For 9 crystals that contain ruthenium, the density and mean nearest-neighbour distance given below were obtained from N12 calculations carried out in VASP. No calculation is needed for the mean atomic mass, which follows from the composition given by the formula.

```
crystal              mean atomic mass (u)  density (g/cm³)  mean nearest-neighbour distance (Å)
Sc3Al3Ga2Ru (P-62m)                    51             4.90                               2.6408
Al5CoRu4 (P4/mmm)                      60             7.77                               2.5444
SrRu2O6 (P-31m)                        43             5.27                               1.9893
Ba2LiRuO6 (Fm-3m)                      48             6.22                               2.0941
Sr2LiRuO6 (I4/m)                       38             5.36                               2.0273
PdRu (P-3m1)                          104            12.19                               2.6323
PdRu (P-6m2)                          104            12.22                               2.6549
PdRu (WC type)                        104            12.26                               2.7035
Ga3Ru (P4_2/mnm)                       78             7.48                               2.4378
```

Mean nearest-neighbour distance and mean atomic mass are positively correlated in this set: crystals whose mean nearest-neighbour distance is larger mostly have a higher mean atomic mass. One exception concerns Sc3Al3Ga2Ru and Ga3Ru. The mean nearest-neighbour distance is larger for Sc3Al3Ga2Ru (2.6408 Å) than for Ga3Ru (2.4378 Å), whereas the mean atomic mass is lower for Sc3Al3Ga2Ru (51 u) than for Ga3Ru (78 u). With 2.7035 Å, PdRu (WC type) has the largest mean nearest-neighbour distance of all entries, whereas the mean nearest-neighbour distance of SrRu2O6, 1.9893 Å, is the smallest. Not all of these crystals are necessarily makeable, and calculations of this kind do not decide the matter. Some exist only on paper.